### Crystals of space group Pm and their computed effective electron mass, effective hole mass and density

We calculated effective electron mass, effective hole mass and density for 18 crystals of space group Pm. The method was PBE, and the program was VASP. The formula of each crystal fixes its mean atomic mass. The calculations play no part in it.

| crystal | electron mass (mₑ) | mean atomic mass (u) | hole mass (mₑ) | density (g/cm³) |
|---|---|---|---|---|
| GaIn3P4 | 0.057 | 67.3 | 0.14 | 4.5 |
| AlGaIn4P6 | 0.077 | 61.8 | 0.16 | 4.2 |
| Si5Ge3 | 0.201 | 44.8 | 0.17 | 3.5 |
| Ga8As3P5 | 0.146 | 58.6 | 0.17 | 4.5 |
| ZnCdTeSe | 0.065 | 96.1 | 0.18 | 5.4 |
| BiSbTe2Se | 0.142 | 133.0 | 0.25 | 6.5 |
| MgZn2CdSe4 | 0.109 | 72.9 | 0.32 | 4.7 |
| Mg3Zn5Se7S | 0.135 | 61.5 | 0.35 | 4.2 |
| BaZn4Pb7S12 | 0.299 | 93.1 | 0.37 | 6.2 |
| Ga2InBN4 | 0.195 | 40.1 | 0.39 | 6.0 |
| Al4PN3 | 0.245 | 22.6 | 0.40 | 3.0 |
| YScGaN3 | 0.391 | 40.9 | 0.59 | 5.5 |
| LuYSc2O6 | 0.942 | 45.0 | 0.93 | 5.5 |
| LaLu2YO6 | 0.565 | 67.4 | 1.11 | 7.9 |
| LiAgCO3 | 0.728 | 29.1 | 1.16 | 3.8 |
| Sc4Ga3BN8 | 0.326 | 32.0 | 1.27 | 4.3 |
| ZrSi3GeSnN8 | 0.384 | 34.2 | 1.89 | 4.4 |
| ScAl3N4 | 0.324 | 22.7 | 3.21 | 3.3 |

On the whole, the effective hole mass follows the effective electron mass upward. The tendency does not hold for LuYSc2O6 and ScAl3N4. LuYSc2O6 has a larger effective electron mass (0.942 mₑ vs. 0.324 mₑ). Its effective hole mass is nonetheless smaller (0.93 mₑ vs. 3.21 mₑ). The effective electron mass hardly separates Sc4Ga3BN8 (0.326 mₑ) from ScAl3N4 (0.324 mₑ). The effective hole mass does, at 1.27 mₑ and 3.21 mₑ. Averaged over the 3 crystals that contain oxygen, the effective electron mass is 0.745 mₑ. The remaining crystals give 0.206 mₑ. The largest effective electron mass belongs to LuYSc2O6. The smallest belongs to GaIn3P4. Whether all of these crystals can be made is not shown by the calculations. Some exist only on paper.